Collected here are the Fermi velocity and density of states near the Fermi level of 9 crystals of two elements, as obtained from rev-vdW-DF2 calculations in CP2K. Relaxed structures were taken from a prior step with PBE+D3(BJ). As for the mean atomic mass, it follows from the formula rather than from the calculations.

```
crystal            mean atomic mass (u)  mean Fermi velocity (×10⁵ m/s)  DOS within 0.2 eV of the Fermi level (states/eV per atom)
NbS2 (R3m)                        52.34                             2.5                                                       0.87
WP2 (I4/mmm)                      81.93                             6.9                                                       0.54
NbSe2 (R3m)                       83.62                             2.6                                                       0.88
IrS2 (CdI2 type)                  85.45                             4.2                                                       0.53
WGe2 (I4/mmm)                    109.70                             4.7                                                       0.29
WAs2 (I4/mmm)                    111.23                             5.7                                                       0.62
TaSe2 (CdI2 type)                112.96                             5.7                                                       0.48
TaSe2 (R-3m)                     112.96                             5.3                                                       0.52
PtSe2 (CdI2 type)                117.67                             4.6                                                       0.24
```

In most cases, a crystal with a higher mean atomic mass has a lower density of states near the Fermi level. Against this trend, WAs2 has a higher mean atomic mass than IrS2 (111.23 u and 85.45 u), but a density of states near the Fermi level that is higher, 0.62 states/eV per atom as opposed to 0.53 states/eV per atom. Another counterexample is provided by TaSe2 (R-3m) and WGe2. With 112.96 u, TaSe2 (R-3m) has a higher mean atomic mass than WGe2, which has 109.70 u, but the density of states near the Fermi level of TaSe2 (R-3m), 0.52 states/eV per atom, is higher than that of WGe2, 0.29 states/eV per atom. NbSe2 has the highest density of states near the Fermi level in the table, 0.88 states/eV per atom, and PtSe2 the lowest density of states near the Fermi level, 0.24 states/eV per atom.